### Crystals of space group P3m1 compared by mean nearest-neighbour distance, Young's modulus and elastic constant C13

This table covers 12 crystals of space group P3m1. Its columns hold the mean nearest-neighbour distance, Young's modulus and elastic constant C13, which we obtain from PBE calculations in VASP 6.6.1.

\begin{tabular}{lrrr}
\hline
crystal & mean nearest-neighbour distance (Å) & Young's modulus (GPa) & C13 (GPa) \\
\hline
Li3LaBiP & 2.731 & 72.58 & 21 \\
Al3SbAs2 & 2.515 & 87.90 & 30 \\
MnHgS2 & 2.458 & 42.32 & 39 \\
Mg2ZnCdS4 & 2.438 & 54.79 & 39 \\
Al3As2P & 2.431 & 105.82 & 36 \\
Si5Pb & 2.410 & 94.92 & 34 \\
Zn2BeSeS2 & 2.257 & 89.19 & 39 \\
Ga3AsPN & 2.207 & 108.25 & 44 \\
ZnBeS2 & 2.176 & 109.19 & 40 \\
Si5C & 2.139 & 155.18 & 54 \\
TiWN & 2.095 & 340.59 & 181 \\
Zn2CdO3 & 2.024 & 81.00 & 81 \\
\hline
\end{tabular}

Crystals with a larger mean nearest-neighbour distance mostly have a lower elastic constant C13. MnHgS2 and Si5Pb break the tendency. The mean nearest-neighbour distance is larger for MnHgS2 (2.458 Å, against 2.410 Å), while the elastic constant C13 is higher for MnHgS2 (39 GPa, against 34 GPa). The mean nearest-neighbour distance is largest for Li3LaBiP and smallest for Zn2CdO3: 2.731 Å against 2.024 Å.